The table below lists the mean nearest-neighbour distance, density and formation energy of 14 crystals of space group P-43m, all calculated with TPSS in VASP 6.6.1.

```
crystal    mean nearest-neighbour distance (Å)  density (g/cm³)  formation energy (eV/atom)
Pt4Si3Ge5                                 2.56             9.65                      -0.295
Mo3SiC4                                   1.94             6.15                       0.458
ZnPb3Te4                                  2.88             5.74                      -0.184
Zn3PbTe4                                  2.75             5.70                      -0.263
Cu3AsSe4                                  2.41             5.48                      -0.066
In4SbAs3                                  2.70             5.41                      -0.155
Cu3PSe4                                   2.38             5.29                      -0.039
Zn4TeSe3                                  2.51             5.25                      -0.594
TaCu3S4                                   2.34             4.89                      -0.537
NbCu3S4                                   2.35             4.04                      -0.513
Al4SbAs3                                  2.51             3.80                      -0.371
AlB3N4                                    1.64             3.39                      -0.976
Al3BN4                                    1.74             3.29                      -1.188
Li3NbS4                                   2.39             1.74                      -1.149
```

Of the crystals in the table, Mo3SiC4 has the highest formation energy, 0.458 eV/atom, and Al3BN4 the lowest, -1.188 eV/atom. On the whole, a higher density goes with a higher formation energy in this table. Check Pt4Si3Ge5 and Cu3PSe4 for yourself. Pt4Si3Ge5 has the higher density (9.65 g/cm³, against 5.29 g/cm³ for Cu3PSe4), yet its formation energy (-0.295 eV/atom) is lower than that of Cu3PSe4 (-0.039 eV/atom).